## Crystals that contain cadmium and their effective electron mass and band gap

The table below covers 7 crystals that contain cadmium. The effective electron mass and band gap in it were calculated with PBE, using GPAW. The mean atomic mass is set by the formula alone, and the calculations don't enter into it. Band gaps calculated with PBE are usually smaller than measured ones.

```
crystal,structure,electron mass (mₑ),mean atomic mass (u),band gap (eV)
MgCd3F8,Immm,0.47,42.8,3.4
Mg5Cd3Se3S5,Cm,0.19,53.5,1.8
ZnCd2HgS4,P3m1,0.10,77.4,0.7
Cd4Te3Se,Cm,0.05,113.9,0.4
Rb2CdHgF6,Fm-3m,0.41,59.8,1.8
NbAlCd2S6,R3,0.33,53.7,1.0
ZnCdSn4O6,Cm,0.79,62.4,1.0
```

- A crystal with a higher mean atomic mass here usually has a smaller band gap, though it isn't a strict rule.
- If you compare Rb2CdHgF6 with NbAlCd2S6, it goes against the trend. Rb2CdHgF6 has the higher mean atomic mass (59.8 u against 53.7 u), and still its band gap (1.8 eV) is larger than that of NbAlCd2S6 (1.0 eV).
- For band gap, the two ends are MgCd3F8 at 3.4 eV and Cd4Te3Se at 0.4 eV.